**Crystals that contain cadmium: formation energy and volume per atom**

The table below lists the formation energy and volume per atom of 8 crystals that contain cadmium, calculated with PBEsol in GPAW. For clarity, the mean atomic mass is derived from the formula and is not a calculated result. It should be kept in mind that such calculations do not show whether every one of these crystals can be made. Some are known only as hypothetical structures.

```
crystal             mean atomic mass (u)  formation energy (eV/atom)  volume per atom (Å³)
Sr2CdTeO6 (C2/m)                    51.1                      -2.041                  13.6
MgCd2HgSe4 (I-42m)                  95.7                      -0.638                  27.8
Cd2AsBr (P3m1)                      94.9                      -0.311                  30.3
InCd2CuS4 (I-42m)                   66.4                      -0.575                  22.6
CdSn4S5 (I4)                        74.8                      -0.471                  22.9
Cd4SeS3 (P3m1)                      78.1                      -0.617                  25.4
Zn2CdO3 (I-4m2)                     48.5                      -1.288                  13.1
CdSn2Se2S (P3m1)                    90.0                      -0.448                  24.0
```

On the whole, the mean atomic mass follows the volume per atom: where the volume per atom is larger, the mean atomic mass is usually higher too. An exception is Cd2AsBr: its volume per atom (30.3 Å³) is larger than that of MgCd2HgSe4 (27.8 Å³), yet its mean atomic mass (94.9 u) is lower than that of MgCd2HgSe4 (95.7 u).